Calculated mean nearest-neighbour distance and density of crystals that contain palladium

This table gives mean nearest-neighbour distance and density for 7 crystals that contain palladium. Calculations done in VASP at the r2SCAN level.

| crystal | mean nearest-neighbour distance (Å) | density (g/cm³) |
|---|---|---|
| Ni4Pd3SiGe4 (I4mm) | 2.41 | 8.8 |
| BaPdO2 (P4/mmm) | 2.24 | 7.1 |
| Pd3Pt3Si2Ge (P-6) | 2.48 | 12.9 |
| In7Au4Pd (P-43m) | 2.81 | 10.3 |
| Co5Pd3 (Amm2) | 2.52 | 10.2 |
| Pd2Si3Ge (Pn-3m) | 2.53 | 6.2 |
| PdPtSe4 (Pca2_1) | 2.52 | 8.6 |

Mean nearest-neighbour distance shows no clear dependence on density in these rows. Pd3Pt3Si2Ge has the highest density in the table, 12.9 g/cm³. Pd2Si3Ge has the lowest, 6.2 g/cm³.